For 10 crystals that contain iron, the density of states near the Fermi level, degree of spin polarisation near the Fermi level and net spin moment per atom were calculated with LDA (VWN), using FLEUR. The values are collected below. Before these calculations, the structures had been relaxed with PBE. Mean atomic masses are given for comparison. They follow from the formula and are not an output of the calculations.

```
crystal,structure,DOS within 0.2 eV of the Fermi level (states/eV per atom),degree of spin polarisation (%),mean atomic mass (u),net moment per atom (μB)
FeNi,CsCl type,1.7,79.1,57,1.74
Fe4Co3Ni,I4/mmm,1.2,72.5,57,2.10
Fe2CoRh,Cmcm,1.0,72.2,68,2.13
FeCo2Pd,P4mm,0.9,61.4,70,1.60
Fe5Pt,Cmmm,0.7,38.5,79,2.28
FePt3,Cu3Au type,1.2,38.4,160,1.06
MnFe2Co,C2/m,1.2,33.4,56,1.97
Fe2NiRu,P4/mmm,1.8,24.8,68,1.55
Fe4Co,I4/mmm,0.7,16.8,56,2.31
FeRu,Cmmm,1.4,3.4,78,1.52
```

The highest degree of spin polarisation near the Fermi level in the set belongs to FeNi at 79.1 %, the lowest to FeRu at 3.4 %. Knowing the net spin moment per atom of a crystal in this set says little about its degree of spin polarisation near the Fermi level.